The 7 films that contain chromium in the following table are characterised by their net spin moment per atom and mean nearest-neighbour distance, each value being the result of a calculation with PBE in GPAW 26.7.0.

| crystal | crystal structure | film | net moment per atom (μB) | mean nearest-neighbour distance (Å) |
|---|---|---|---|---|
| TiCrS2(10-10) | P-3m1 | 5.9 Å | 1.0 | 2.40 |
| CrCuAsBr(11-20) | R3m | 5.6 Å | 0.9 | 2.35 |
| LiCrSeS(11-20) | R3m | 7.2 Å | 0.8 | 2.37 |
| CrS2(110) | I-42d | 5.4 Å | 0.7 | 2.30 |
| NaCr2HgSe4(11-20) | – | 8 Å, Hg at the surface | 0.6 | 2.60 |
| CrFeBP(100) | Pmn2_1 | 5.1 Å | 0.6 | 2.12 |
| Cr3SbP2(001) | – | 9 Å, Sb at the surface | 0.5 | 2.37 |

If one sets the net spin moment per atom against the mean nearest-neighbour distance, no consistent pattern emerges for these crystals.